# The distance to the site's neighbours and change in volume per atom of point defects in crystals that contain mercury

The table lists the distance to the site's neighbours and change in volume per atom of 17 point defects in crystals that contain mercury, all calculated with PBEsol in the unnamed code.

| crystal | crystal structure | defect | mean distance to neighbours (Å) | change in volume (%) |
|---|---|---|---|---|
| Hg4TeSe3 | P3m1 | In-doped, cell of 32 atoms | 2.7497 | 0.71 |
| Mg2CdHgTe4 | P3m1 | Ga-doped, cell of 32 atoms | 2.7333 | −0.12 |
| HgS | zinc blende | 12.5% Cl | 2.8352 | 3.61 |
| MgHgTeSe | R3m | 14.3% Tl | 2.9220 | 1.46 |
| Zn2CdHgS4 | P3m1 | Cu-doped, cell of 32 atoms | 2.3016 | −1.07 |
| Hg4TeS3 | P-43m | I-doped, cell of 32 atoms | 2.9975 | 1.19 |
| Cd3Hg3Te4Se2 | P3m1 | Ag-doped, cell of 36 atoms | 2.6767 | −0.86 |
| In2HgS4 | I4_1/amd | Ge-doped, cell of 28 atoms | 2.5274 | −0.89 |
| CdHg3Te4 | Pmm2 | Li-doped, cell of 32 atoms | 2.7058 | −1.56 |
| MgHgTe2 | I-42d | 25% Ag | 2.7220 | −1.43 |
| Li4MgHg2Ge | R3m | Ag-doped, cell of 32 atoms | 2.7530 | −0.96 |
| CdHgS2 | Pna2_1 | P-doped, cell of 32 atoms | 2.4574 | −0.18 |
| ZnCdHg4Se6 | Cm | 16.7% P | 2.4210 | −3.00 |
| LaHg | P4/mmm | 6.25% Cd, +3% biaxial strain in the (001) plane | 3.5591 | 0.33 |
| HgCdTe2 | Cm | Ag-doped, cell of 36 atoms | 2.7287 | −1.12 |
| Cd3Hg2S5 | R3m | 20% Bi | 2.8954 | 7.15 |
| HgZnTe2 | R3m | Ga-doped, cell of 28 atoms | 2.7731 | 1.33 |

ZnCdHg4Se6 with 16.7% P has the smallest change in volume per atom of the set and Cd3Hg2S5 with 20% Bi the largest, with −3.00 % and 7.15 %. Crystals with a larger change in volume per atom tend to have a larger distance to the site's neighbours as well. P-doped CdHgS2 and Ag-doped HgCdTe2 run against this trend: P-doped CdHgS2 has the larger change in volume per atom (−0.18 % against −1.12 %), yet its distance to the site's neighbours is smaller, 2.4574 Å against 2.7287 Å.